**Band gap and maximum zone-centre phonon frequency without LO shift: calculated values for crystals of space group Pbcn**

The 11 crystals of space group Pbcn in this table are compared by band gap and maximum zone-centre phonon frequency without LO shift. The calculations used r2SCAN and were run in the unnamed code. No calculation is involved in the mean atomic mass, which follows from the composition given by the formula.

```
crystal  mean atomic mass (u)  band gap (eV)  max. phonon at Γ, no LO shift (cm⁻¹)
MgH2                        9           4.29                               1493.13
TaAlO4                     45           3.91                                869.93
NbAlO4                     31           3.20                                857.45
TiO2                       27           3.05                                822.76
GeO2                       35           2.81                                820.68
ZnTe2O5                    50           2.72                                797.05
HfO2                       70           5.29                                786.83
SnO2                       50           2.07                                743.60
W2C                       127           0.00                                736.47
In2O3                      56           1.58                                618.63
SnS2                       61           0.00                                348.35
```

Similar maximum zone-centre phonon frequencies without LO shift do not imply similar band gaps. ZnTe2O5 has a maximum zone-centre phonon frequency without LO shift of 797.05 cm⁻¹ and HfO2 one of 786.83 cm⁻¹, yet their band gaps are 2.72 eV and 5.29 eV. In most of the table, where the maximum zone-centre phonon frequency without LO shift is higher, the band gap is larger as well. Compare NbAlO4 (maximum zone-centre phonon frequency without LO shift 857.45 cm⁻¹, band gap 3.20 eV) with HfO2 (maximum zone-centre phonon frequency without LO shift 786.83 cm⁻¹, band gap 5.29 eV). The maximum zone-centre phonon frequency without LO shift is higher for NbAlO4, but the band gap is smaller, contrary to the tendency. Among the 8 crystals that contain oxygen, the band gap averages 3.08 eV, and among the others it averages 1.43 eV.